# Crystals that contain silver: calculated elastic constant C13 and volume per atom

For 6 crystals that contain silver, the table lists the elastic constant C13 and volume per atom as computed with PBEsol. I ran all calculations in VASP 6.6.1.

```
crystal,structure,C13 (GPa),volume per atom (Å³)
GaInAg2O4,P-3m1,89.24,13.3
CuAgRu,P3m1,112.22,13.8
Ca3Ag3SbP2,P-6,45.25,20.7
Ca3Ag3BiP2,P-6,43.40,21.2
InAgSe2,P3m1,36.27,27.6
Cs2TiAg2Te4,P4_2/mcm,15.66,34.2
```

At the upper end of the volume per atom values lies Cs2TiAg2Te4 with 34.2 Å³. At the lower end lies GaInAg2O4 with 13.3 Å³. Crystals with a higher elastic constant C13 tend to have a smaller volume per atom. An exception is found for CuAgRu and GaInAg2O4: the elastic constant C13 of CuAgRu is higher (112.22 GPa against 89.24 GPa), yet its volume per atom is larger (13.8 Å³ against 13.3 Å³).